The values in this table were calculated, not taken from elsewhere: ionisation energy and band gap for 7 films with (110) faces that contain oxygen, from PBE+D3(BJ) runs in CP2K 2026.2. The structures were not relaxed in these runs, as that had already been done with PBE.

| crystal | crystal structure | film | ionisation energy (eV) | band gap (eV) |
|---|---|---|---|---|
| Na6Cu2HgO6(110) | – | 7 Å, Cu at the surface | 4.3 | 0.339 |
| Na6Ca2HgO6(110) | – | 7 Å, Ca at the surface | 2.4 | 0.702 |
| Na6HgPb2O6(110) | – | 7 Å, Pb at the surface | 4.3 | 1.395 |
| Na2HgO2(110) | – | 7 Å, Hg at the surface | 4.8 | 1.875 |
| Mg2As2O7(110) | C2/m | 5.2 Å | 7.7 | 2.975 |
| SiO2(110) | I-4 | 18.8 Å | 8.1 | 3.760 |
| Al2O3(110) | C2/m | 5.7 Å | 7.3 | 3.877 |

There was a general tendency for a higher ionisation energy to go with a larger band gap. One exception was Na6Cu2HgO6(110): its ionisation energy was higher than that of Na6Ca2HgO6(110) (4.3 eV against 2.4 eV), yet its band gap was smaller (0.339 eV against 0.702 eV). The ionisation energy ranged from 2.4 eV for Na6Ca2HgO6(110) up to 8.1 eV for SiO2(110). For the 4 crystals that contain sodium, the ionisation energy averaged 3.9 eV, compared with 7.7 eV for the remaining ones.